For 15 crystals of two elements, the basal-plane product of resistivity and mean free path and shear modulus listed here come from calculations with r2SCAN, carried out in the unnamed code.

| crystal | basal-plane product of resistivity and mean free path (×10⁻¹⁶ Ω m²) | shear modulus (GPa) |
|---|---|---|
| AlNi (CsCl type) | 7.3 | 83 |
| TaGa3 (I4/mmm) | 47.4 | 91 |
| TaAs2 (I4/mmm) | 7.5 | 87 |
| IrRu (P4/mmm) | 3.9 | 242 |
| TaC (P-62m) | 17.3 | 68 |
| TiGa (P4/mmm) | 9.0 | 80 |
| TaGe (P6_3/mmc) | 14.4 | 22 |
| AgRh3 (P4/mmm) | 5.7 | 97 |
| NiSb (NiAs type) | 10.0 | 58 |
| TaN (wurtzite) | 46.9 | 79 |
| Nb2W3 (I4/mmm) | 8.0 | 104 |
| TiAl (P4/mmm) | 8.5 | 79 |
| NbMo2 (I4/mmm) | 8.1 | 102 |
| NbP (WC type) | 54.9 | 119 |
| TaNb (P4/mmm) | 4.3 | 39 |

At one end of the range stands NbP, whose basal-plane product of resistivity and mean free path of 54.9 ×10⁻¹⁶ Ω m² is the largest here. At the other end is IrRu, with 3.9 ×10⁻¹⁶ Ω m². The shear modulus and the basal-plane product of resistivity and mean free path show no clear connection in this table. Although TiGa and TaN share almost the same shear modulus, namely 80 GPa and 79 GPa, they differ markedly in basal-plane product of resistivity and mean free path, with 9.0 ×10⁻¹⁶ Ω m² and 46.9 ×10⁻¹⁶ Ω m².